The table lists the minimum direct gaps of 10 crystals of space group Cmc2_1 that contain oxygen, calculated with PBE in GPAW. Before these calculations, all structures had been relaxed with PBEsol. Mean atomic masses are taken from the formulas, while all other values are calculated.

```
crystal   minimum direct gap (eV)  mean atomic mass (u)
Li2FeO3                      0.38                    20
Si2N2O                       5.19                    20
Li2GeO3                      3.91                    22
Ti2N2O                       2.23                    28
Ge2N2O                       3.01                    38
Sr2Nb2O7                     2.81                    43
La2Ti2O7                     2.97                    44
TaAlO4                       3.27                    45
ScTaO4                       3.48                    48
Ba2Nb2O7                     2.72                    52
```

Of all entries, Si2N2O has the largest minimum direct gap, 5.19 eV, and Li2FeO3 the smallest, 0.38 eV. The minimum direct gap does not follow the mean atomic mass in any clear way here.